For 15 crystals of three elements, the refractive index and minimum optical phonon frequency given here were computed with PBEsol, using Quantum ESPRESSO 7.5.

| crystal | long-wavelength refractive index | min. optical phonon at Γ (cm⁻¹) |
|---|---|---|
| Ga4AsP3 (P-4m2) | 3.4 | 73.82 |
| AlGa3P4 (Pmm2) | 3.2 | 90.74 |
| LaSO (Cmce) | 2.5 | 57.30 |
| HfSnO4 (P-4m2) | 2.3 | 42.15 |
| ZnSiN2 (Pna2_1) | 2.3 | 141.37 |
| SiGe3O8 (R-3) | 2.3 | 177.95 |
| Si5GeN8 (I-4) | 2.2 | 219.15 |
| Sc2Ti2O7 (C2/m) | 2.2 | 94.88 |
| SnSiO4 (Pmn2_1) | 2.0 | 124.25 |
| Si3SnO8 (P2/m) | 1.9 | 172.16 |
| ScAl3O6 (P-3m1) | 1.9 | 139.54 |
| AlCuCl4 (P-42c) | 1.8 | 53.63 |
| LiH2N (I-4) | 1.7 | 116.56 |
| SrCdF4 (P4/mmm) | 1.6 | 109.87 |
| HfSi2O6 (C222) | 1.6 | -66.48 |

No consistent pattern links the minimum optical phonon frequency to the refractive index among these crystals. The highest minimum optical phonon frequency in the set belongs to Si5GeN8 (219.15 cm⁻¹), and the lowest belongs to HfSi2O6 (-66.48 cm⁻¹). Averaged over the 3 crystals that contain nitrogen, the minimum optical phonon frequency is 159.03 cm⁻¹, against 89.15 cm⁻¹ for the rest. Imaginary phonon frequencies are written as negative numbers in this table, and any such entry means that the structure is not stable in this form.